# Table of mean nearest-neighbour distance, density and minimum direct gap for crystals that contain silicon

Below are the mean nearest-neighbour distance, density and minimum direct gap of 9 crystals that contain silicon. They were calculated, not measured. The method was LAK, and the program was VASP. The mean atomic mass depends only on the formula. It is not an output of the calculations.

| crystal | structure | mean nearest-neighbour distance (Å) | density (g/cm³) | minimum direct gap (eV) | mean atomic mass (u) |
|---|---|---|---|---|---|
| SnSiO4 | P2 | 1.7134 | 4.1 | 2.92 | 35.1 |
| SnSiO4 | P-42_1m | 1.8334 | 5.9 | 3.08 | 35.1 |
| Si7Sn | Pm | 2.3904 | 3.0 | 0.61 | 39.4 |
| Si7Sn | P-4m2 | 2.4086 | 3.0 | 0.85 | 39.4 |
| Si2SnC | Fmm2 | 2.0082 | 4.1 | 0.31 | 46.7 |
| Si3Sn | Fmm2 | 2.4306 | 3.3 | 0.76 | 50.7 |
| La2CdSiO6 | R-3 | 1.9810 | 6.7 | 4.76 | 51.4 |
| Si5Ge4Sn | R3m | 2.4452 | 3.9 | 0.28 | 55.0 |
| Si3Ge5Sn2 | I-4m2 | 2.5229 | 4.5 | 0.54 | 68.5 |

Sorted by mean nearest-neighbour distance, the table starts with SnSiO4 (P2) at 1.7134 Å. It ends with Si3Ge5Sn2 at 2.5229 Å. In most pairs of crystals, the one with the larger mean nearest-neighbour distance also has the higher mean atomic mass. Si7Sn (P-4m2) and La2CdSiO6 go against this tendency. Si7Sn (P-4m2) has the larger mean nearest-neighbour distance, 2.4086 Å against 1.9810 Å. Yet its mean atomic mass is lower, 39.4 u against 51.4 u.